Computed formation energy and mean nearest-neighbour distance of crystals that contain indium

The formation energy and mean nearest-neighbour distance in the following table were computed in VASP with PBE, for 6 crystals that contain indium. Unlike the other columns, the mean atomic mass was not calculated but taken from the formula.

```
crystal,formation energy (eV/atom),mean nearest-neighbour distance (Å),mean atomic mass (u)
In2CuSn (P-3m1),0.1237,2.885,103
GaInBi2 (P3m1),0.0394,2.843,151
Al3InSb3As (R3m),-0.1929,2.621,79
VInAsN (P3m1),-0.1960,2.263,64
GaInO2 (P3m1),-1.3064,1.991,54
InCu7O4 (R-3m),-0.3979,1.914,52
```

The formation energy ranges from −1.3064 eV/atom for GaInO2 to 0.1237 eV/atom for In2CuSn. On the whole, the mean nearest-neighbour distance tends to be larger where the formation energy is higher. Compare InCu7O4 and GaInO2: the formation energy is higher for InCu7O4 (−0.3979 eV/atom, against −1.3064 eV/atom), but the mean nearest-neighbour distance is smaller (1.914 Å, against 1.991 Å).